Calculated substitution energy, change in volume per atom and distance to the site's neighbours across point defects in crystals that contain hafnium

Here we compare 10 point defects in crystals that contain hafnium by their substitution energy, change in volume per atom and distance to the site's neighbours. Every value comes from a PBE calculation in VASP.

| crystal | crystal structure | defect | substitution energy (eV) | change in volume (%) | mean distance to neighbours (Å) |
|---|---|---|---|---|---|
| HfW2 | cubic Laves | Mo-doped, cell of 24 atoms | 1.6 | -1.075 | 3.17 |
| HfTaV4 | F-43m | Mo-doped, cell of 24 atoms | 0.0 | -0.663 | 3.02 |
| Zr4HfN5 | I4/m | Cl-doped, cell of 40 atoms | 4.3 | 2.631 | 2.55 |
| ZrHfCN | P4/mmm | Bi-doped, cell of 32 atoms | 6.9 | 2.560 | 2.45 |
| Hf3Nb3Al2C4 | P-3m1 | Si-doped, cell of 36 atoms | 2.4 | 2.464 | 2.44 |
| HfTiC2 | R-3m | P-doped, cell of 28 atoms | 0.5 | 3.287 | 2.42 |
| HfTi4N5 | C2/m | O-doped, cell of 30 atoms | -1.6 | 0.320 | 2.27 |
| ZrHf3O8 | I-42m | Y-doped, cell of 48 atoms | 2.5 | 1.133 | 2.25 |
| ZrHf3N4 | Pm-3m | Ta-doped, cell of 32 atoms | 1.7 | -0.789 | 2.24 |
| Zr3HfO8 | P-4m2 | Nb-doped, cell of 48 atoms | 3.3 | -0.277 | 2.00 |

In these crystals, the substitution energy does not follow the distance to the site's neighbours in any clear way. Among the crystals, 5 contain zirconium. Their mean distance to the site's neighbours is 2.30 Å, against 2.66 Å for all the others. The defect energies apply to neutral defects and count atoms as exchanged with the pure elements.